Calculated shear modulus, transverse speed of sound and density for crystals that contain boron

Using MACE with MACE-MPA-0, we calculated the shear modulus, transverse speed of sound and density for 7 crystals that contain boron. The table shows what came out.

```
crystal,shear modulus (GPa),transverse speed of sound (km/s),density (g/cm³)
B3PN2 (Imm2),108,5.9,3.1
BP (wurtzite),102,5.9,2.9
FeCo2NiB4 (Pm),122,4.1,7.3
MnCoNi2B2 (Fmm2),107,3.7,7.9
Ni5Pd3B4 (Cm),62,2.7,8.5
BaSc2B2O7 (R32),19,2.6,2.8
Al5BSb6 (P3m1),25,2.4,4.3
```

Of the crystals in the table, FeCo2NiB4 has the highest shear modulus, at 122 GPa, and BaSc2B2O7 has the lowest shear modulus, at 19 GPa. As a rule of thumb for this table, the transverse speed of sound is higher in crystals whose shear modulus is higher. Not every pair fits. FeCo2NiB4 has a shear modulus of 122 GPa and BP one of 102 GPa, so the shear modulus of FeCo2NiB4 is higher, but the transverse speed of sound of FeCo2NiB4 is lower: 4.1 km/s, compared with 5.9 km/s for BP. Compare B3PN2 and MnCoNi2B2. Their shear moduli are close, at 108 GPa and 107 GPa, while the transverse speed of sound is 5.9 km/s for B3PN2 and 3.7 km/s for MnCoNi2B2.